Tabulated are calculated net spin moment per atom and band gap (revTPSS, VASP 6.6.1) for 17 crystals that contain oxygen. The calculations use structures previously relaxed with r2SCAN. Mean atomic masses are taken from the formulas rather than computed.

```
crystal           net moment per atom (μB)  mean atomic mass (u)  band gap (eV)
LiVPO5 (Pnma)                         0.12                 21.11           0.59
MnH4BrClO2 (Cm)                       0.56                 22.92           2.18
MnH4Cl2O2 (C2/m)                      0.56                 17.99           2.17
Na4FeO3 (Cc)                          0.50                 24.48           0.71
NbCrO4 (I-4m2)                        0.50                 34.82           0.00
Sc2FeRuO6 (R3)                        0.40                 34.28           0.00
VO2 (Fd-3m)                           0.28                 27.65           0.00
VCdO3 (Pnma)                          0.20                 42.27           0.00
FePO4 (P3_121)                        0.83                 25.14           1.46
CaRhO3 (Cmcm)                         0.20                 38.20           0.00
VFeO4 (Cmcm)                          0.83                 28.46           0.16
TiCo2SnO6 (R3)                        0.60                 38.04           0.86
Ca2PtRhO6 (C2/m)                      0.10                 47.41           0.00
HfTi2TaO8 (Pmmm)                      0.07                 48.60           0.00
VO2 (I4_1/amd)                        0.33                 27.65           0.00
NbVO4 (Cmmm)                          0.33                 34.64           0.00
FeHSeO (Pm)                           0.06                 37.96           0.00
```

Where the band gap is larger, the net spin moment per atom is usually larger too. Compared with NbCrO4, LiVPO5 has a larger band gap, 0.59 eV against 0.00 eV, but a smaller net spin moment per atom, 0.12 μB against 0.50 μB.

These calculations leave open whether all crystals can be made, and some are known only on paper.